This covers 13 crystals of the CsCl type. The Debye temperature, linear thermal expansion coefficient at 300 K, bulk modulus and density in the table were all obtained from PET-OMAD-S calculations in UPET.

```
crystal  elastic Debye temperature (K)  linear thermal expansion at 300 K (×10⁻⁶/K)  bulk modulus (GPa)  density (g/cm³)
CrMo                             441.7                                            6                 256             9.25
VW                               293.3                                            6                 235            13.72
HfBe                             362.9                                            7                 128            10.52
TiBe                             628.4                                            7                 128             3.85
TiOs                             401.7                                            7                 234            13.79
AlCo                             625.3                                           10                 180             6.35
LuRu                             258.8                                           10                 131            12.91
ScRh                             340.1                                           10                 139             7.61
BaLi                             140.3                                           14                  10             2.95
BeCu                             513.5                                           15                 137             6.36
MgAu                             223.2                                           21                  86            10.66
SrHg                             161.6                                           25                  31             7.98
SrLi                             187.4                                           29                  12             2.15
```

As a rule, a higher bulk modulus goes along with a smaller linear thermal expansion coefficient at 300 K in this table, though it doesn't hold for every pair. A case that breaks the pattern is AlCo. Its bulk modulus is higher than that of HfBe (180 GPa vs. 128 GPa), and still its linear thermal expansion coefficient at 300 K is larger, 10 ×10⁻⁶/K against 7 ×10⁻⁶/K for HfBe.